# The minimum direct gap and electron affinity of films that contain oxygen

For this report I calculated the minimum direct gap and electron affinity of 14 films that contain oxygen with PBE+D3(BJ), using GPAW, and the results are collected in the table. The atomic positions and cell shapes come from a relaxation that I had done before with PBE.

<table>
<tr><th>crystal</th><th>crystal structure</th><th>film</th><th>minimum direct gap (eV)</th><th>electron affinity (eV)</th></tr>
<tr><td>AlGaO3(100)</td><td>C2/m</td><td>5.9 Å</td><td>2.991</td><td>3.9</td></tr>
<tr><td>SiGeN2O(010)</td><td>Cc</td><td>11.4 Å</td><td>2.426</td><td>4.0</td></tr>
<tr><td>GeO2(001)</td><td>–</td><td>11 Å, O at the surface</td><td>2.092</td><td>6.0</td></tr>
<tr><td>SiGeO4(110)</td><td>C222_1</td><td>10.2 Å</td><td>4.048</td><td>4.4</td></tr>
<tr><td>BAsO4(100)</td><td>I-4</td><td>4.6 Å</td><td>2.841</td><td>3.6</td></tr>
<tr><td>AlInO3(001)</td><td>C2/m</td><td>5.9 Å</td><td>0.982</td><td>5.5</td></tr>
<tr><td>Ge3SeO5(001)</td><td>–</td><td>11 Å, Se at the surface</td><td>1.275</td><td>5.1</td></tr>
<tr><td>GeSnO4(010)</td><td>P2_12_12</td><td>5.1 Å</td><td>0.745</td><td>6.5</td></tr>
<tr><td>ZnCdO2(11-20)</td><td>R3m</td><td>5.1 Å</td><td>1.104</td><td>4.6</td></tr>
<tr><td>SnO2(100)</td><td>rutile</td><td>9.7 Å</td><td>1.322</td><td>6.5</td></tr>
<tr><td>Ge2N2O(010)</td><td>Cmc2_1</td><td>8.8 Å</td><td>1.722</td><td>4.7</td></tr>
<tr><td>SnSiO4(010)</td><td>Cmmm</td><td>9.8 Å</td><td>1.185</td><td>5.7</td></tr>
<tr><td>Ga2O3(0001)</td><td>R-3c</td><td>4.5 Å</td><td>2.284</td><td>3.9</td></tr>
<tr><td>SiO2(0001)</td><td>P3_221</td><td>9.2 Å</td><td>3.813</td><td>4.3</td></tr>
</table>

- There is a rough trend in the table. The crystals with a larger electron affinity usually have a smaller minimum direct gap.
- An example that breaks the pattern is GeO2(001) compared with ZnCdO2(11-20). Its electron affinity (6.0 eV) is larger than that of ZnCdO2(11-20) (4.6 eV), and still its minimum direct gap (2.092 eV) is larger than the 1.104 eV of ZnCdO2(11-20).
- Of all the crystals in the table, SiGeO4(110) has the largest minimum direct gap (4.048 eV) and GeSnO4(010) the smallest (0.745 eV).